**Calculated values for crystals that contain platinum, volume per atom, longitudinal speed of sound and Debye temperature**

Using PET-MAD-S 1.6 in UPET 0.3.1, we computed the volume per atom, longitudinal speed of sound and Debye temperature of 13 crystals that contain platinum. The table summarizes what came out.

| crystal | volume per atom (Å³) | longitudinal speed of sound (km/s) | elastic Debye temperature (K) |
|---|---|---|---|
| PtRhRu2 (P4mm) | 13.99 | 5.475 | 422.44 |
| Zr3TiPt4Si4 (Pm) | 16.00 | 5.190 | 372.31 |
| ZrTiPt2Si4 (Pm) | 15.11 | 5.102 | 351.07 |
| TiNbPtRu (P4mm) | 15.61 | 4.761 | 296.32 |
| PdPtSiGe (Pmc2_1) | 15.62 | 4.605 | 312.58 |
| VPt2 (Immm) | 14.42 | 4.565 | 332.59 |
| Hf4PdPt3Ge4 (P-43m) | 19.06 | 4.278 | 266.03 |
| ZnAgPt2 (Pmmm) | 15.35 | 3.726 | 222.24 |
| InAuPdPt (Pmm2) | 16.91 | 3.642 | 226.93 |
| Pt5SnPb (P4/mmm) | 18.16 | 3.484 | 199.14 |
| In2Pt (antifluorite) | 21.92 | 3.313 | 172.21 |
| PtSn2 (fluorite) | 22.67 | 3.197 | 173.51 |
| Cs2Pd2PtS4 (Fmmm) | 27.21 | 2.683 | 153.13 |

The table shows an inverse tendency between Debye temperature and volume per atom. A higher Debye temperature mostly comes with a smaller volume per atom. When Zr3TiPt4Si4 and ZnAgPt2 are compared, the tendency is reversed: Zr3TiPt4Si4 has the higher Debye temperature, 372.31 K against 222.24 K, yet its volume per atom is larger, 16.00 Å³ against 15.35 Å³. The volume per atom spans a range from 13.99 Å³ for PtRhRu2 up to 27.21 Å³ for Cs2Pd2PtS4.